## Computed maximum zone-centre phonon frequency without LO shift, shear modulus and elastic constant C12 for a set of crystals of space group P3m1

This table gives calculated maximum zone-centre phonon frequency without LO shift, shear modulus and elastic constant C12 for 16 crystals of space group P3m1. The method is PET-OMAD-S, and the program is UPET 0.3.1.

| crystal | max. phonon at Γ, no LO shift (cm⁻¹) | shear modulus (GPa) | C12 (GPa) |
|---|---|---|---|
| AgAuI2 | 126.42 | 5.80 | 37.0 |
| Hg3Te2S | 238.69 | 12.74 | 33.2 |
| CuAuPdSn2 | 213.60 | 18.16 | 103.7 |
| AlIn4BAs6 | 575.79 | 24.39 | 47.0 |
| Ga2In4As3N3 | 573.97 | 24.99 | 67.9 |
| Si4Ge7Sn5 | 409.35 | 27.39 | 40.0 |
| Al2GaIn3As6 | 352.70 | 28.83 | 40.0 |
| Al6Sb2AsP3 | 432.65 | 32.45 | 45.1 |
| SrGaGeH | 1119.70 | 32.96 | 35.6 |
| HgPd5 | 227.86 | 33.34 | 159.5 |
| Y3Al2InN6 | 742.25 | 33.84 | 96.0 |
| BaAlSiH | 1212.07 | 36.76 | 33.3 |
| Al4Ga2P5N | 694.08 | 39.12 | 68.1 |
| Si3Ge | 484.14 | 47.81 | 54.9 |
| ZrHfCN | 630.89 | 73.76 | 129.2 |
| AlBPN | 823.71 | 101.24 | 90.9 |

AlBPN has the highest shear modulus in the table, 101.24 GPa, and AgAuI2 has the lowest, at 5.80 GPa. Crystals with a higher maximum zone-centre phonon frequency without LO shift mostly have a higher shear modulus as well. Compare AlIn4BAs6 with HgPd5: a higher maximum zone-centre phonon frequency without LO shift for AlIn4BAs6 (575.79 cm⁻¹ against 227.86 cm⁻¹) comes with a lower shear modulus (24.39 GPa against 33.34 GPa). The trend also fails for SrGaGeH relative to Si3Ge. Although its maximum zone-centre phonon frequency without LO shift is higher (1119.70 cm⁻¹ versus 484.14 cm⁻¹), SrGaGeH has a shear modulus of 32.96 GPa, which is lower than the 47.81 GPa of Si3Ge. A mean shear modulus of 54.59 GPa holds for the 5 crystals that contain nitrogen, against 27.33 GPa for the rest.